The following values of band gaps were obtained from B3LYP calculations in VASP 6.6.1 for 17 crystals that contain zinc. Before these calculations, the structures were relaxed with PBE. The mean atomic masses are obtained from the formulas, not from the calculations.

| crystal | structure | band gap (eV) | mean atomic mass (u) |
|---|---|---|---|
| Zn3CdTe4 | P-43m | 2.1 | 102 |
| MgZnF4 | Cmmm | 7.4 | 28 |
| Zn4PbS5 | I-4m2 | 2.3 | 63 |
| ZnGeN2 | Pna2_1 | 3.4 | 42 |
| MgZnCl4 | Cmmm | 5.1 | 39 |
| Mg2Zn3CdO6 | C2 | 3.1 | 38 |
| Zn4CdTe5 | I-4m2 | 1.9 | 101 |
| MgZnW2O8 | P2 | 4.7 | 49 |
| Zn2TeSe | R3m | 1.7 | 84 |
| ZnCdO2 | P-4m2 | 1.8 | 52 |
| MgZnO2 | P-4m2 | 4.0 | 30 |
| MgZnBr4 | Cmmm | 3.7 | 68 |
| Zn4SnS5 | I-4m2 | 2.1 | 54 |
| ZnCdTe2 | P-4m2 | 1.9 | 108 |
| Zn2CdHgSe4 | P3m1 | 1.3 | 95 |
| ZnCdSe2 | P6_3mc | 1.9 | 84 |
| ZnCd3S4 | P-43m | 2.5 | 66 |

The table shows a tendency for the mean atomic mass to be lower in crystals whose band gap is larger. An exception is found in Zn3CdTe4 and ZnCdO2: although the band gap of Zn3CdTe4 is larger (2.1 eV against 1.8 eV), its mean atomic mass is higher than that of ZnCdO2 (102 u against 52 u). The band gap is largest for MgZnF4, at 7.4 eV, and smallest for Zn2CdHgSe4, at 1.3 eV. Among the crystals listed, 6 contain magnesium. Their mean band gap is 4.7 eV, compared with 2.1 eV for the rest.

Not all of the crystals considered here are necessarily accessible, since calculations of this kind do not decide that, and some exist only on paper.